We calculated the mean nearest-neighbour distance and surface energy of 8 films with (110) faces that contain tin with MACE-MPA-0+D3(BJ) in MACE 0.3.16. The table collects the results.

```
crystal      crystal structure    film  mean nearest-neighbour distance (Å)  surface energy (J/m²)
TiNiSn(110)       half-Heusler   6.2 Å                               2.5075                   2.09
ZrPdSn(110)       half-Heusler   6.7 Å                               2.7092                   1.86
ScAuSn(110)       half-Heusler   9.2 Å                               2.7667                   1.47
GeSnO4(110)             I4_1md   9.4 Å                               1.9051                   1.26
SnO2(110)               rutile   6.8 Å                               2.0261                   1.25
HfSnO4(110)           I4_1/amd   9.6 Å                               1.9977                   1.07
ZrSnS4(110)               Imma   5.1 Å                               2.4478                   0.59
SnSiO4(110)             C222_1  15.4 Å                               1.6966                   0.57
```

In the table, the highest surface energy belongs to TiNiSn(110) (2.09 J/m²) and the lowest surface energy to SnSiO4(110) (0.57 J/m²). In general, the mean nearest-neighbour distance is larger for crystals whose surface energy is higher. One exception is GeSnO4(110), whose surface energy (1.26 J/m²) is higher than that of ZrSnS4(110) (0.59 J/m²) while its mean nearest-neighbour distance (1.9051 Å) is smaller than that of ZrSnS4(110) (2.4478 Å). The mean surface energy is 1.04 J/m² for the 4 crystals that contain oxygen and 1.50 J/m² for the others.